**Crystals that contain zinc: transverse speed of sound and elastic constant C13**

Below are 17 crystals that contain zinc. For each one the table gives the transverse speed of sound and elastic constant C13, as calculated with CHGNet 0.3.0 in the chgnet package.

| crystal | structure | transverse speed of sound (km/s) | C13 (GPa) |
|---|---|---|---|
| CaZn5 | P6/mmm | 1.74 | 52.52 |
| ZnSnP2 | I-42d | 1.63 | 54.78 |
| MgZn4CdO6 | P3m1 | 2.39 | 81.08 |
| ZnCu2GeS4 | I-42m | 1.56 | 63.53 |
| ZnSnPF | P4/mmm | 1.97 | 40.93 |
| ZnO | wurtzite | 2.45 | 91.17 |
| Y2ZnNiO6 | R-3 | 2.76 | 110.29 |
| ZnS | wurtzite | 2.37 | 49.69 |
| MgZn2O3 | P3m1 | 2.59 | 77.10 |
| ZnSe | wurtzite | 1.86 | 28.73 |
| ZnSiP2 | I-42d | 2.13 | 46.45 |
| ZnSiN2 | P3m1 | 3.22 | 91.51 |
| MgZnCd2O4 | R3m | 2.14 | 70.41 |
| ZnSnN2 | P3m1 | 2.11 | 67.61 |
| ZnGeN2 | P3m1 | 2.68 | 74.34 |
| Zn2SeS | P-4m2 | 2.06 | 31.68 |
| ZnGeP2 | I-42d | 1.50 | 51.70 |

On the whole, elastic constant C13 and transverse speed of sound go together here: where the elastic constant C13 is higher, the transverse speed of sound is usually higher too. Exceptions exist. Take ZnCu2GeS4: its elastic constant C13, 63.53 GPa, is higher than that of ZnSiP2, 46.45 GPa. Yet its transverse speed of sound, 1.56 km/s, is lower than that of ZnSiP2, 2.13 km/s. ZnSnP2 and Zn2SeS are another exception: ZnSnP2 has the higher elastic constant C13 (54.78 GPa against 31.68 GPa), yet its transverse speed of sound is lower (1.63 km/s against 2.06 km/s). A mean transverse speed of sound of 2.67 km/s applies to the 3 crystals that contain nitrogen, against 2.08 km/s for all other entries.